# A table of maximum zone-centre phonon frequency without LO shift, minimum optical phonon frequency, Young's modulus and density for crystals of space group Imm2 that contain nitrogen

Here we look at 18 crystals of space group Imm2 that contain nitrogen. For each one, the table gives the maximum zone-centre phonon frequency without LO shift, minimum optical phonon frequency, Young's modulus and density as calculated with PET-OMat-S using UPET 0.3.1.

```
crystal    max. phonon at Γ, no LO shift (cm⁻¹)  min. optical phonon at Γ (cm⁻¹)  Young's modulus (GPa)  density (g/cm³)
GaIn2As2N                                 471.3                               46                  80.28             5.73
B7As2P3N2                                 882.3                               69                 292.47             3.88
Hf3VN4                                    659.7                              104                 355.22            12.14
Hf2MoCN2                                  658.5                              112                 352.33            11.93
YScInN3                                   518.9                              116                 236.18             6.13
AlGa2AsN2                                 630.4                              118                 164.04             5.07
Ta5MoC3N3                                 754.7                              120                 406.63            12.74
Hf2TiCN2                                  628.4                              135                 388.22            10.86
Al3P2N                                    638.9                              148                 143.38             2.59
Ta5NbN6                                   672.2                              150                 444.34            12.93
Ti2Mo2CN                                  651.7                              157                 181.50             6.86
AlGa2N3                                   686.6                              174                 278.86             5.07
HfTi2CN2                                  658.8                              178                 400.94             8.19
Al3PN2                                    639.4                              190                 206.48             2.91
HfVN2                                     631.9                              228                 438.58            10.34
TiTaN2                                    595.4                              248                 494.08            10.30
VWN2                                      654.6                              253                 529.02            11.48
TaVN2                                     646.1                              274                 553.96            10.95
```

Looking down the column, TaVN2 has the highest Young's modulus in the table (553.96 GPa), while GaIn2As2N has the lowest (80.28 GPa). Next, compare density and Young's modulus. In this table, a higher density usually goes along with a higher Young's modulus. Not every pair follows it. Compare Hf3VN4 and TiTaN2: the density of Hf3VN4 is 12.14 g/cm³, that of TiTaN2 is 10.30 g/cm³, but for the Young's modulus we find 355.22 GPa for Hf3VN4 and 494.08 GPa for TiTaN2, so the Young's modulus of Hf3VN4 is lower. If we average separately, the 3 crystals that contain gallium reach a mean Young's modulus of 174.39 GPa, and the rest reach 361.56 GPa.